## Table of maximum zone-centre phonon frequency without LO shift and mean nearest-neighbour distance for crystals of space group P-42m

This table covers 15 crystals of space group P-42m. The maximum zone-centre phonon frequency without LO shift and mean nearest-neighbour distance shown for each were calculated with PET-OMat-S, with UPET 0.3.1 as the code.

| crystal | max. phonon at Γ, no LO shift (cm⁻¹) | mean nearest-neighbour distance (Å) |
|---|---|---|
| NaLi2CuMoSe4 | 344.1 | 2.53 |
| Mg3Cd3P4 | 322.6 | 2.64 |
| Ga2FeS4 | 323.8 | 2.32 |
| Al4SbAs2P | 380.1 | 2.47 |
| ZnGa6SiN8 | 779.1 | 1.89 |
| MgZn5P4 | 325.5 | 2.47 |
| Mn3PtF8 | 402.0 | 2.20 |
| Li2AuAsS4 | 364.0 | 2.32 |
| Mg4Te2SeS | 294.2 | 2.60 |
| Cd3Hg3P4 | 234.8 | 2.73 |
| Si6GeSn | 460.6 | 2.42 |
| Zn4Te2SeS | 246.3 | 2.49 |
| ScAl2InN4 | 647.1 | 1.98 |
| Zr4H5 | 1263.8 | 2.05 |
| MgZn5Sb4 | 216.7 | 2.76 |

The largest mean nearest-neighbour distance in the table belongs to MgZn5Sb4 (2.76 Å), and the smallest to ZnGa6SiN8 (1.89 Å). Broadly speaking, the crystals whose mean nearest-neighbour distance is larger are the ones whose maximum zone-centre phonon frequency without LO shift is lower. For Al4SbAs2P against Ga2FeS4 it works the other way: the larger mean nearest-neighbour distance belongs to Al4SbAs2P (2.47 Å against 2.32 Å), but the maximum zone-centre phonon frequency without LO shift of Al4SbAs2P is higher (380.1 cm⁻¹ against 323.8 cm⁻¹). Likewise, Mg3Cd3P4 has a larger mean nearest-neighbour distance than Zn4Te2SeS (2.64 Å vs. 2.49 Å) but a maximum zone-centre phonon frequency without LO shift that is higher (322.6 cm⁻¹ vs. 246.3 cm⁻¹).